For 9 crystals of space group Cm, the band gap, effective hole mass and effective electron mass given here come from LDA calculations run in CP2K 2026.2. Structures used here come from an earlier relaxation with PBEsol. The mean atomic mass is not a calculated result but follows from the formula.

```
crystal	band gap (eV)	mean atomic mass (u)	hole mass (mₑ)	electron mass (mₑ)
Al4Sb3As	0.77	68.5	0.185	0.111
Al2Ga3Sb4As	0.37	82.5	0.074	0.032
Sc3AlGaN5	0.70	30.2	0.468	0.366
Sc2AlGaN4	0.89	30.3	0.436	0.390
AlGaO3	3.09	28.9	3.720	0.316
AlIn2P3	1.16	58.3	0.248	0.105
Sc5GaInN7	0.67	36.2	0.647	0.403
Sc5AlGaN7	0.31	30.0	0.467	0.305
ScGa3In2N6	1.17	47.3	0.425	0.168
```

Sorting by effective hole mass does not bring the band gaps into any clear order.